### Crystals that contain selenium: band gaps

The numbers below are calculated, not measured. They give band gaps for 8 crystals that contain selenium, from SCAN runs in VASP. Before these runs, the structures were relaxed with a different method, PBEsol. The mean atomic mass follows from the formula alone. The calculations don't give it.

\begin{tabular}{lrr}
\hline
crystal & mean atomic mass (u) & band gap (eV) \\
\hline
Na5LiSe6 (P-62m) & 49.64 & 0.00 \\
Zn2SeS (R3m) & 60.45 & 2.02 \\
BePbSeS (Pmm2) & 81.81 & 0.00 \\
PdSe (NiAs type) & 92.70 & 0.00 \\
Cd2TeSe (P-4m2) & 107.85 & 0.80 \\
PtSe2 (Pa-3) & 117.67 & 0.00 \\
Pb7Se3S4 (R3m) & 129.68 & 0.49 \\
Pb2SeS (C2/m) & 131.36 & 0.51 \\
\hline
\end{tabular}

I looked for a relation between band gap and mean atomic mass. In this table there isn't a clear one.